### Defect formation energy, maximum shift of a host atom and outward shift of the neighbours of point defects in crystals that contain iodine

The table lists 7 point defects in crystals that contain iodine. For each crystal it gives the defect formation energy, maximum shift of a host atom and outward shift of the neighbours. All values were calculated with SevenNet-0+D3(BJ) in SevenNet.

| crystal | crystal structure | defect | defect formation energy (eV) | max. shift of a host atom (Å) | mean outward shift of neighbours (Å) |
|---|---|---|---|---|---|
| SbI3 | P-31m | I vacancy, cell of 23 atoms | 1.424 | 0.212 | 0.211 |
| Cs3I2Br | Cmmm | I vacancy, cell of 23 atoms | 2.023 | 0.171 | 0.015 |
| Sb4Se3SI4 | Pm | Se vacancy (site 2 of 3), cell of 23 atoms | 1.225 | 1.115 | -0.340 |
| SbSI | Pnma | S vacancy, cell of 23 atoms | 1.474 | 0.593 | -0.169 |
| Sb2SeSI2 | Pmn2_1 | S-on-Sb antisite (3-fold site), cell of 24 atoms | 1.467 | 0.244 | -0.004 |
| Na6ICl5 | Cmmm | Na vacancy (site 1 of 4), cell of 23 atoms | 3.119 | 0.469 | -0.024 |
| PbI2 | P6_3mc | I vacancy (site 3 of 4), cell of 35 atoms | 0.344 | 0.100 | 0.007 |

The highest defect formation energy belongs to the Na vacancy in Na6ICl5, with 3.119 eV. The lowest belongs to the I vacancy in PbI2, with 0.344 eV. No clear link between the maximum shift of a host atom and the defect formation energy appears in this table.

The defects are neutral. Their energies are for atoms exchanged with the pure elements.